# Density of states near the Fermi level and work function of films with (10-10) faces that contain nitrogen

Below are density of states near the Fermi level and work function of 10 films with (10-10) faces that contain nitrogen. All values come from PBE calculations in SIESTA. Before the calculations, each structure was relaxed with PBEsol.

```
crystal,crystal structure,film,DOS within 0.2 eV of the Fermi level (states/eV per atom),work function (eV)
MoN(10-10),P6_3/mmc,9.8 Å,0.50,4.487
Zr2CN(10-10),R-3m,3.8 Å,0.33,2.179
TaN(10-10),P-62m,6.0 Å,0.44,3.242
NbN(10-10),NiAs type,10.2 Å,0.50,3.105
Hf3CN2(10-10),P6_322,14.2 Å,0.42,3.230
ZrHfN2(10-10),R-3m,5.5 Å,0.42,3.410
HfN(10-10),NiAs type,10.8 Å,0.37,3.129
Zr2TiN3(10-10),P-3m1,10.9 Å,0.39,3.015
Nb2CN(10-10),R-3m,5.4 Å,0.45,3.920
ZrN(10-10),NiAs type,11.0 Å,0.38,2.635
```

The work function and the density of states near the Fermi level largely follow each other: a larger work function usually comes with a higher density of states near the Fermi level. The trend does not hold for ZrHfN2(10-10) and NbN(10-10). With 3.410 eV against 3.105 eV, the work function of ZrHfN2(10-10) is larger, while its density of states near the Fermi level, 0.42 states/eV per atom against 0.50 states/eV per atom, is lower. The work function of NbN(10-10) (3.105 eV) is close to that of HfN(10-10) (3.129 eV), yet their density of states near the Fermi level differs clearly, 0.50 states/eV per atom against 0.37 states/eV per atom.